### Crystals of three elements, calculated band gap, mean nearest-neighbour distance and density

Below are band gap, mean nearest-neighbour distance and density of 14 crystals of three elements. All values were calculated with rSCAN in VASP.

\begin{tabular}{lrrrr}
\hline
crystal & structure & band gap (eV) & mean nearest-neighbour distance (Å) & density (g/cm³) \\
\hline
Sc3AlC & Pm-3m & 0.00 & 2.4380 & 3.16 \\
AlGa2P3 & I-4m2 & 1.90 & 2.3615 & 3.54 \\
Rb2CO3 & P6\_3/mcm & 4.49 & 1.8331 & 3.75 \\
Al4CdO7 & C2/c & 3.78 & 1.7882 & 3.79 \\
Sc2SeO2 & I4/mmm & 1.52 & 2.2848 & 4.52 \\
ZnSiN2 & P3m1 & 1.21 & 1.7739 & 4.83 \\
Al10WMo & P321 & 0.00 & 2.7312 & 5.04 \\
BaTiO3 & Amm2 & 2.55 & 2.0745 & 5.92 \\
TaO2F & P4/mmm & 1.96 & 1.9549 & 6.37 \\
HfGeO4 & I-4m2 & 3.66 & 1.9195 & 7.19 \\
Zr6NiTe2 & P-62m & 0.00 & 2.8165 & 7.50 \\
TaNb3P4 & Pmmm & 0.00 & 2.5046 & 7.50 \\
NaTaN2 & R-3m & 1.60 & 2.2020 & 8.13 \\
TaW2N3 & P-6m2 & 0.00 & 2.2003 & 15.71 \\
\hline
\end{tabular}

Al4CdO7 and ZnSiN2 have nearly equal mean nearest-neighbour distance (1.7882 Å, 1.7739 Å) but clearly different band gap (3.78 eV, 1.21 eV). On the whole, band gap runs against mean nearest-neighbour distance: the larger the mean nearest-neighbour distance, the smaller the band gap, with exceptions. BaTiO3 and ZnSiN2 go against this: BaTiO3 has the larger mean nearest-neighbour distance (2.0745 Å against 1.7739 Å) but the larger band gap (2.55 eV against 1.21 eV). Likewise, AlGa2P3 has a larger mean nearest-neighbour distance than TaW2N3 (2.3615 Å vs. 2.2003 Å) but a larger band gap (1.90 eV vs. 0.00 eV). For the 6 crystals that contain oxygen, mean band gap is 2.99 eV. For all others it is 0.59 eV.